**Properties of crystals of space group I-4m2: volume per atom, formation energy and band gap**

This table collects calculated volume per atom, formation energy and band gap for 15 crystals of space group I-4m2. All values come from r2SCAN+rVV10 calculations carried out in the unnamed code.

| crystal | volume per atom (Å³) | formation energy (eV/atom) | band gap (eV) |
|---|---|---|---|
| Si2Pb3C | 25.687 | 0.866 | 0.000 |
| SrCu4PbO4 | 14.515 | -1.144 | 1.599 |
| MgZn4Te5 | 29.121 | -0.619 | 1.958 |
| ZrHfSi2O8 | 10.798 | -3.496 | 5.353 |
| AlGa2In2P5 | 22.226 | -0.467 | 1.559 |
| GeSb2S4 | 22.738 | -0.228 | 0.000 |
| GeSb2Te2S2 | 27.723 | -0.019 | 0.000 |
| GeSn2 | 30.502 | 0.040 | 0.000 |
| GeSb2Te4 | 31.218 | 0.007 | 0.000 |
| ThHfSi2O8 | 12.034 | -3.523 | 5.236 |
| Si5C | 16.408 | 0.225 | 0.000 |
| GeBi2Te2S2 | 29.411 | -0.094 | 0.000 |
| MgZn4S5 | 19.945 | -1.154 | 2.885 |
| Ga2In3P5 | 23.229 | -0.391 | 1.295 |
| Si2Ge | 20.785 | 0.013 | 0.686 |

On the whole, the formation energy is lower where the band gap is larger. One exception is Si2Ge: its band gap of 0.686 eV is larger than the 0.000 eV of GeSb2S4, but its formation energy, 0.013 eV/atom, is higher than that of GeSb2S4, -0.228 eV/atom. The 3 crystals that contain oxygen have a mean band gap of 4.063 eV, against 0.699 eV for the others.